Using GPAW with LDA, we computed the formation energy, bulk modulus and elastic constant C11 of 16 crystals that contain scandium. The table gives the values.

| crystal | structure | formation energy (eV/atom) | bulk modulus (GPa) | C11 (GPa) |
|---|---|---|---|---|
| ScTaO4 | I-4m2 | -3.5445 | 188 | 424.74 |
| LaScAlBiO6 | R3 | -3.1633 | 159 | 301.91 |
| KScO2 | R-3m | -3.1365 | 120 | 251.82 |
| KScTi2O6 | Fm-3m | -3.0235 | 210 | 405.22 |
| ScAlBi2O6 | R3 | -2.5602 | 134 | 265.79 |
| ScAlN2 | R-3m | -1.8777 | 248 | 504.83 |
| YScAlN3 | P3m1 | -1.8388 | 217 | 395.77 |
| ScAlN2 | P4/mmm | -1.7756 | 242 | 516.84 |
| ScP | rock salt | -1.6038 | 111 | 259.29 |
| ScAlGaN3 | P3m1 | -1.3630 | 256 | 511.64 |
| ScGaN2 | R-3m | -1.3087 | 245 | 478.68 |
| ScAlInN3 | P3m1 | -1.1945 | 229 | 433.96 |
| ScRhS | half-Heusler | -1.1713 | 145 | 179.08 |
| ScRhSe | half-Heusler | -1.1113 | 136 | 180.50 |
| ScSb | rock salt | -1.0322 | 78 | 185.67 |
| ScB2C2 | P4/mbm | -0.4524 | 206 | 610.32 |

- In most cases, the crystals with the higher bulk modulus also showed the higher elastic constant C11.
- The trend did not hold for ScGaN2 and ScB2C2: ScGaN2 had the higher bulk modulus (245 GPa, against 206 GPa for ScB2C2), but its elastic constant C11, 478.68 GPa, was lower than that of ScB2C2, 610.32 GPa.
- The bulk modulus ranged from 78 GPa for ScSb to 256 GPa for ScAlGaN3.

The calculations did not establish that every crystal here can be made. Several are so far only on paper.